The table lists the change in volume per atom and distance to the site's neighbours of 11 point defects in crystals that contain silicon, calculated with PBE in CP2K.

```
crystal     crystal structure                                             defect  change in volume (%)  mean distance to neighbours (Å)
PdPtSi2                Pmc2_1  12.5% Sn, +2.4% biaxial strain in the (010) plane                   2.9                            2.789
SiGe              zinc blende                                           6.25% Bi                   2.9                            2.738
Si2Ge3Sn                 P3m1                                           8.33% Sb                   2.6                            2.735
Ti2V2Si7Ge                 C2                                           14.3% Cu                   1.0                            2.632
SiSn                      R3m                                           6.67% Ga                   0.1                            2.622
NiPtSi2                Pmc2_1                                           12.5% Cu                   0.7                            2.595
WSi2                   I4/mmm                                              20% V                  -1.2                            2.584
Si                       Ia-3                                           6.25% As                   0.7                            2.464
Si5Ge                   I-4m2                          P-doped, cell of 30 atoms                  -0.7                            2.389
Si8GeC7                    Pm                                            12.5% P                  -0.1                            1.886
Si3N4                   I-43d                                            6.25% O                   1.0                            1.841
```

On the whole, the distance to the site's neighbours rises with the change in volume per atom, though not in every case. A counterexample is Si3N4 with 6.25% O, whose change in volume per atom of 1.0 % is larger than the -1.2 % of WSi2 with 20% V, while its distance to the site's neighbours, 1.841 Å, is smaller than the 2.584 Å found for WSi2 with 20% V.